Calculated volume per atom and elastic constant C33 for crystals of space group P-3m1

The table lists 18 crystals of space group P-3m1 with their volume per atom and elastic constant C33. All values were calculated with MACE-MPA-0+D3(BJ) in MACE 0.3.16.

| crystal | volume per atom (Å³) | C33 (GPa) |
|---|---|---|
| CaMg2Bi2 | 29.24 | 68 |
| Bi4As2Se3 | 27.67 | 46 |
| ZrSn3Se8 | 25.48 | 26 |
| GeSn4Se10 | 24.96 | 22 |
| SiSn4Se10 | 24.80 | 26 |
| TiSn3Se8 | 24.78 | 20 |
| ZrHf4Se10 | 24.03 | 39 |
| Zr2Hf3S10 | 21.79 | 49 |
| ZrTi2S6 | 20.07 | 41 |
| BaHfP2O8 | 15.25 | 74 |
| LaSc2N3 | 13.22 | 359 |
| Sc2CdSnO6 | 13.21 | 74 |
| Ba2Ti3PbO9 | 12.69 | 335 |
| TaAg3Sb2O9 | 12.57 | 256 |
| Al2CdSnO6 | 11.65 | 99 |
| Al2HgSiO6 | 11.04 | 101 |
| Mg3ZnSi2O8 | 10.58 | 341 |
| Mg3H4O5 | 8.30 | 115 |

An inverse trend is visible. Crystals with a larger volume per atom mostly show a lower elastic constant C33. Compare CaMg2Bi2 and TiSn3Se8. The volume per atom of CaMg2Bi2 is larger, at 29.24 Å³ against 24.78 Å³. Yet its elastic constant C33 is higher: 68 GPa against 20 GPa. The mean elastic constant C33 is 30 GPa among the 6 crystals that contain selenium. It is 159 GPa among all other entries.

The results say nothing about whether every crystal here can be made. Several may exist only on paper.